### Listing of defect formation energy, outward shift of the neighbours and maximum shift of a host atom for point defects in crystals that contain caesium

Below are 12 point defects in crystals that contain caesium with their defect formation energy, outward shift of the neighbours and maximum shift of a host atom, each calculated in SevenNet using SevenNet-0.

```
crystal      crystal structure                                      defect  defect formation energy (eV)  mean outward shift of neighbours (Å)  max. shift of a host atom (Å)
CsAlO2                   Fd-3m                Al vacancy, cell of 31 atoms                         12.32                                  0.15                            0.7
Cs2PtCl6                 Fm-3m                Cs vacancy, cell of 35 atoms                          4.26                                  0.05                            0.1
CsNaH2O2                    Pm   O vacancy (6-fold site), cell of 47 atoms                          3.64                                 −1.19                            1.2
CsP2H5O8                   P-1   O vacancy (site 7 of 8), cell of 31 atoms                          3.48                                 −1.01                            1.0
CsOs2O6                  Fd-3m                Os vacancy, cell of 35 atoms                          3.43                                  0.13                            0.2
CsRbClF                   P4mm                 F vacancy, cell of 31 atoms                          3.26                                  1.17                            1.2
CsLiSO4                   P6_3   O vacancy (5-fold site), cell of 27 atoms                          3.11                                 −0.06                            0.5
CsFeS2                    Immm                Fe vacancy, cell of 31 atoms                          2.75                                  0.03                            0.2
CsRb4Ca2As3             I4/mmm  As vacancy (4-fold site), cell of 29 atoms                          2.63                                  0.23                            0.2
Cs2ScCoBr6               P-3m1                Cs vacancy, cell of 29 atoms                          2.08                                  0.03                            0.1
CsCd4As3                  R-3m  As vacancy (4-fold site), cell of 31 atoms                          0.82                                 −0.21                            1.7
Cs2O                      R-3m                Cs vacancy, cell of 35 atoms                          0.18                                  0.42                            0.4
```

The table shows no consistent connection between defect formation energy and outward shift of the neighbours. Compare the O vacancy in CsP2H5O8 and the Os vacancy in CsOs2O6. Their defect formation energies nearly match at 3.48 eV and 3.43 eV, while their outward shifts of the neighbours stand clearly apart at −1.01 Å and 0.13 Å.